On the band gap and density of crystals that contain oxygen

The table lists the band gap and density of 8 crystals that contain oxygen, calculated with PBE+D3(BJ) in the unnamed plane-wave code.

```
crystal        structure  band gap (eV)  density (g/cm³)
SnO            CsCl type            0.0             7.49
Li2O        antifluorite            5.1             2.14
Al2O3               Pmm2            3.8             3.52
Al2O3           P6_3/mmc            4.8             3.27
Cs2Mo2PbO8          R-3m            3.5             5.23
SiO2           CdI2 type            6.2             3.47
RbCdCO3F           P-6m2            1.7             4.39
H2C2O               P2_1            3.6             1.32
```

On the whole, a higher density goes with a smaller band gap. SiO2 and H2C2O go against this tendency: SiO2 has the higher density of the two (3.47 g/cm³ against 1.32 g/cm³), yet its band gap, 6.2 eV, is larger than that of H2C2O, 3.6 eV.

Measured band gaps usually exceed those calculated with PBE+D3(BJ).